# Crystals that contain germanium: maximum zone-centre phonon frequency without LO shift, formation energy and Debye temperature

The table lists 9 crystals that contain germanium. For each, it gives the maximum zone-centre phonon frequency without LO shift, formation energy and Debye temperature. All values were calculated with PBE in VASP 6.6.1.

| crystal | structure | max. phonon at Γ, no LO shift (cm⁻¹) | formation energy (eV/atom) | elastic Debye temperature (K) |
|---|---|---|---|---|
| Ge2Sn2Te3Se | Cm | 154.6 | -0.21 | 188.08 |
| Ge2PbS3 | P-3m1 | 241.4 | -0.29 | 315.86 |
| Ge3Pb | Cmcm | 241.8 | 0.15 | 216.76 |
| CeNi2SiGe | I4mm | 336.8 | -0.74 | 354.32 |
| Ti4Si3Ge | P2/m | 378.6 | -0.51 | 460.71 |
| Si3Ge5 | P-43m | 390.0 | 0.02 | 420.94 |
| ZrGeN2 | R-3m | 526.8 | -0.56 | 551.43 |
| Sr2HfGeO6 | Fm-3m | 805.5 | -2.83 | 543.88 |
| ZrHfGe2O8 | C222 | 814.2 | -2.47 | 444.34 |

The Debye temperature and the maximum zone-centre phonon frequency without LO shift tend to rise together. A higher Debye temperature usually comes with a higher maximum zone-centre phonon frequency without LO shift. Some crystals may not follow. An exception is ZrGeN2 compared with ZrHfGe2O8. Its Debye temperature is higher: 551.43 K versus 444.34 K. Its maximum zone-centre phonon frequency without LO shift is lower: 526.8 cm⁻¹ versus 814.2 cm⁻¹.

ZrGeN2 and Sr2HfGeO6 have nearly the same Debye temperature: 551.43 K and 543.88 K. Their maximum zone-centre phonon frequency without LO shift differs clearly: 526.8 cm⁻¹ and 805.5 cm⁻¹. Among these crystals, ZrHfGe2O8 has the highest maximum zone-centre phonon frequency without LO shift. Ge2Sn2Te3Se has the lowest one.

Keep one limit in mind. The calculations do not show which crystals can be made. Some exist only in theory.